For 10 crystals that contain lanthanum, I calculated volume per atom and formation energy with SevenNet-0+D3(BJ) in SevenNet, and the table collects them. The column for mean atomic mass doesn't depend on the calculations at all, only on the formula. Some of the crystals listed exist only on paper, and calculations of this kind do not settle whether all of them can be made.

| crystal | structure | volume per atom (Å³) | formation energy (eV/atom) | mean atomic mass (u) |
|---|---|---|---|---|
| LaSc3Bi2O9 | Cm | 13.5 | -2.7616 | 55.72 |
| KLaSn2O6 | P4/mmm | 13.6 | -2.2605 | 51.14 |
| LaYAl2O6 | P-3m1 | 12.7 | -3.2542 | 37.78 |
| LaInO3 | R-3c | 14.2 | -2.5961 | 60.35 |
| LaY2Sc3O9 | Cm | 12.9 | -3.5545 | 39.71 |
| NaLaS2 | I4_1/amd | 24.4 | -1.9792 | 56.51 |
| LiLa4CuO8 | Cmmm | 12.9 | -2.8956 | 53.87 |
| KLaSn2O6 | Amm2 | 13.6 | -2.2605 | 51.14 |
| LaAlO3 | R-3c | 10.9 | -3.4634 | 42.78 |
| LaInO3 | Pnma | 14.2 | -2.6422 | 60.35 |

Crystals with a higher formation energy mostly have a larger volume per atom as well, though not in every case. Against the tendency, KLaSn2O6 (P4/mmm) and LaInO3 (Pnma) stand the other way round in volume per atom: KLaSn2O6 (P4/mmm) has the higher formation energy (-2.2605 eV/atom vs. -2.6422 eV/atom), but a volume per atom of 13.6 Å³, which is smaller than 14.2 Å³.